Unnamed-code calculations with r2SCAN+rVV10 gave the mean nearest-neighbour distance and density of the 13 crystals of three elements set out in the table. No calculation was needed for the mean atomic mass, which is fixed by the formula.

```
crystal,structure,mean nearest-neighbour distance (Å),density (g/cm³),mean atomic mass (u)
ZrTa6C7,Immm,2.228,13.26,90.07
Ta2BP,R-3m,2.347,11.95,100.92
Pb3SeS2,Immm,2.975,7.80,127.45
NbSb2O3,P4/mmm,2.177,7.03,64.07
Lu2Cl3F3,P-6m2,2.493,6.61,64.16
ZnSn3O4,I4mm,2.075,6.06,60.69
ScInO3,R-3,2.073,5.69,41.55
ZrSnSe4,P-3m1,2.702,5.60,87.64
SrNiO3,P6_3mc,2.020,5.50,38.86
W2S3O3,C2/m,2.003,5.21,63.98
SrSnBr4,P4/nmm,2.940,4.68,87.66
MgZnO2,Pmn2_1,1.962,4.31,30.42
PdGeS3,C2/m,2.253,4.27,55.05
```

There is a general tendency in the table for a higher density to go with a higher mean atomic mass, although it does not hold for every pair. ZnSn3O4 goes against this: its density is higher than that of SrSnBr4 (6.06 g/cm³ against 4.68 g/cm³), yet its mean atomic mass is lower (60.69 u against 87.66 u). Although the atoms of SrSnBr4 are heavier than those of ZnSn3O4, SrSnBr4 comes out less dense. The reason is volume per atom: 31.09 Å³ against 16.63 Å³. ZrSnSe4 and SrNiO3 have almost the same density (5.60 g/cm³ and 5.50 g/cm³), yet their values of mean atomic mass differ clearly: 87.64 u against 38.86 u.